**Crystals of space group Pmn2_1, band gap and formation energy**

The table below holds the band gap and formation energy for 10 crystals of space group Pmn2_1. All values are computed with rev-vdW-DF2 in VASP 6.6.1.

```
crystal,band gap (eV),formation energy (eV/atom)
MgPbF4,4.5,-2.947
MgGeF4,4.2,-2.790
MgSnF4,3.7,-2.890
Al2NCl,1.0,-0.962
CdPbTe2,0.7,-0.234
ZnPbTe2,0.6,-0.234
Ge2TeSe,0.2,-0.138
HfWSe4,0.0,-0.754
InNiCuSn,0.0,0.050
Ga2PCl,0.0,-0.432
```

The formation energy and the band gap tend to run against each other: where the formation energy is higher, the band gap is mostly smaller. This does not hold for CdPbTe2 and HfWSe4: CdPbTe2 has the higher formation energy of the two, -0.234 eV/atom against -0.754 eV/atom, and still the larger band gap, 0.7 eV against 0.0 eV.

I see the same kind of exception for Ge2TeSe and Ga2PCl. With -0.138 eV/atom, Ge2TeSe has a higher formation energy than Ga2PCl with -0.432 eV/atom, but its band gap of 0.2 eV is larger than the 0.0 eV of Ga2PCl. Averaged over the 3 crystals that contain magnesium, the formation energy is -2.876 eV/atom. For the rest it is -0.386 eV/atom.